**A worked example: maximum atomic spin moments in crystals that contain germanium**

We calculated the maximum atomic spin moments of 10 crystals that contain germanium with HSE03, running the calculations in the unnamed plane-wave code. The table gathers the results. The geometry of each crystal comes from an earlier relaxation with PBEsol, a separate method. Note the difference in origin: the mean atomic mass follows from the formula, not from the calculations.

```
crystal    structure  max. spin moment of an atom (μB)  mean atomic mass (u)
Sr2MnGeO6      P-3m1                             2.609                 39.88
GaCo3Ge2      P6/mmm                             0.482                 65.30
Sr2ReGeO6      P-3m1                             1.482                 53.01
Mn3Ge2Sn      P6/mmm                             3.173                 71.46
Mn3CdGe2      P6/mmm                             3.507                 70.41
Sr2VGeO6       P-3m1                             0.786                 39.48
VGeN2F2           Pm                             0.845                 31.60
Mn3Ge2Pb      P6/mmm                             3.325                 86.21
Sr2CrGeO6      P-3m1                             1.789                 39.59
Mn3ZnGe2      P6/mmm                             3.117                 62.58
```

- Scanning the maximum atomic spin moment column, you will find the largest value for Mn3CdGe2, at 3.507 μB, and the smallest for GaCo3Ge2, at 0.482 μB.
- Sort the rows by mean atomic mass and the maximum atomic spin moment mostly climbs along with it, so a higher mean atomic mass usually means a larger maximum atomic spin moment.
- GaCo3Ge2 and Sr2CrGeO6 run against this tendency. GaCo3Ge2 has the higher mean atomic mass of the two (65.30 u and 39.59 u), while its maximum atomic spin moment is smaller (0.482 μB and 1.789 μB).